We ran PET-OMat-S calculations in UPET on 7 crystals of space group P4mm, and what you see in the table are the resulting elastic constant C11 and elastic constant C12.

```
crystal      C11 (GPa)  C12 (GPa)
Fe7CoNi5Pt         293       -7.6
ScTaGe2Te2         138       59.2
Mn2Fe2Ni3Pd        248       64.0
Mn2Fe2Ni5Pt        262       69.4
Ti3Al3RhRu5        343      127.0
V2CrWN2            436      187.6
Hf3Nb3CN5          445      238.9
```

The elastic constant C11 spans from 138 GPa for ScTaGe2Te2 up to 445 GPa for Hf3Nb3CN5. A crystal with a higher elastic constant C11 here usually also has a higher elastic constant C12, though it isn't a strict rule. Not every crystal fits, though. Fe7CoNi5Pt has an elastic constant C11 of 293 GPa against 248 GPa for Mn2Fe2Ni3Pd, but its elastic constant C12, at -7.6 GPa, is lower than the 64.0 GPa of Mn2Fe2Ni3Pd.